For 6 crystals that contain palladium, the densities of states near the Fermi level were calculated with LDA+SOC in GPAW. The results follow. Relaxation of the structures was done separately, with PBE, before the present calculations. Mean atomic masses are taken from the formulas, not from the calculations.

| crystal | structure | mean atomic mass (u) | DOS within 0.2 eV of the Fermi level (states/eV per atom) |
|---|---|---|---|
| ScZnAlPd | F-43m | 61 | 0.441 |
| Ni2PdPtSi4 | Pm | 66 | 0.339 |
| YZnAlPd | F-43m | 72 | 0.429 |
| LuZnAlPd | F-43m | 93 | 0.423 |
| Cu3Ag2PdSn2 | Pm | 94 | 0.317 |
| Ga2AuPd | Heusler | 111 | 0.301 |

Crystals with a higher mean atomic mass tend to have a lower density of states near the Fermi level. YZnAlPd and Ni2PdPtSi4 depart from this. YZnAlPd has the higher mean atomic mass (72 u against 66 u), yet its density of states near the Fermi level is higher (0.429 states/eV per atom against 0.339 states/eV per atom). The mean atomic mass hardly separates LuZnAlPd (93 u) from Cu3Ag2PdSn2 (94 u). Their densities of states near the Fermi level, 0.423 states/eV per atom and 0.317 states/eV per atom, differ distinctly.